Table of volume per atom and elastic constant C11: crystals of two elements

For 9 crystals of two elements, the volume per atom and elastic constant C11 given here were computed at the PET-OMAD-S level using UPET.

```
crystal               volume per atom (Å³)  C11 (GPa)
TaAs (rock salt)                     17.73        333
LuS (rock salt)                      18.76        244
TiCu (R-3m)                          13.78        164
AuSn2 (fluorite)                     24.82         83
Mg3Hg (Cu3Au type)                   20.75         63
InAg (CsCl type)                     20.09         54
Hg2Ge (antifluorite)                 23.65         54
SiS2 (I-42d)                         21.76         49
BaI2 (P-62m)                         40.16         36
```

- Crystals with a larger volume per atom tend to have a lower elastic constant C11, although the trend is not without exceptions.
- AuSn2 and InAg run counter to this tendency. AuSn2 has the larger volume per atom of the two, 24.82 Å³ against 20.09 Å³, but a higher elastic constant C11, 83 GPa against 54 GPa.
- The largest volume per atom in the table belongs to BaI2 (40.16 Å³), and the smallest to TiCu (13.78 Å³).